The values below are mean nearest-neighbour distance, formation energy and density of 8 crystals that contain antimony, computed with WC as implemented in SIESTA. The mean atomic mass is not a calculated result but follows from the formula.

```
crystal                mean nearest-neighbour distance (Å)  formation energy (eV/atom)  density (g/cm³)  mean atomic mass (u)
GaInSb2 (R3m)                                       2.7077                      −0.083             5.55                   107
NaSbSeO (R3m)                                       2.5657                      −0.937             5.10                    60
In3SbAsP (Imm2)                                     2.6555                      −0.133             5.32                    95
TaNb3Ge4Sn2Sb2 (I4mm)                               2.7531                      −0.283             8.93                   103
TaSb2 (C2/m)                                        2.8572                      −0.130            10.41                   141
Ga6SbAs5 (Cm)                                       2.4775                      −0.265             5.27                    76
In3Sb2P (P3m1)                                      2.6984                      −0.072             5.36                   103
Ga3In2Sb4P (R3m)                                    2.6222                      −0.074             5.33                    96
```

The largest mean nearest-neighbour distance in the table belongs to TaSb2 (2.8572 Å), the smallest to Ga6SbAs5 (2.4775 Å). As a tendency, the density grows with the mean nearest-neighbour distance across these crystals. NaSbSeO has a larger mean nearest-neighbour distance than Ga6SbAs5 (2.5657 Å against 2.4775 Å), yet its density is lower: 5.10 g/cm³ against 5.27 g/cm³. It is not clear from calculations of this kind whether all of these crystals can be made. Some are known only on paper.